Point defects in crystals that contain chlorine, calculated gap between filled and empty levels and maximum atomic spin moment

I calculated the gap between filled and empty levels and maximum atomic spin moment for 8 point defects in crystals that contain chlorine with PBE+D3(BJ), using Quantum ESPRESSO, and list the results below.

```
crystal,crystal structure,defect,gap between filled and empty levels (eV),max. spin moment of an atom (μB)
Cu3BiSe2ClO8,Pmmn,"Cu-on-Se antisite, cell of 30 atoms",0.000,0.575
Ca2H2BrCl,P4mm,"S-doped, cell of 24 atoms",0.000,0.509
AlClO,Pmmn,"N-doped, cell of 24 atoms",0.824,0.502
CdCl2,R-3m,14.3% Sb,0.228,0.373
MgCl2,R-3m,"Mg vacancy, +2% biaxial strain in the (0001) plane, cell of 35 atoms",0.000,0.235
BiSCl,Pnma,"Sb-doped, cell of 24 atoms",0.117,0.207
Pb2I3Cl,P3m1,"H interstitial, cell of 37 atoms",0.188,0.147
AlCl3,C2/m,"12.5% Zn, −1.5% biaxial strain in the (001) plane",0.000,0.079
```

With maximum atomic spin moment values of 0.509 μB and 0.502 μB, S-doped Ca2H2BrCl and N-doped AlClO are almost equal in this respect, yet their gap between filled and empty levels differs clearly: 0.000 eV against 0.824 eV. In this set, knowing the maximum atomic spin moment of a crystal tells little about its gap between filled and empty levels.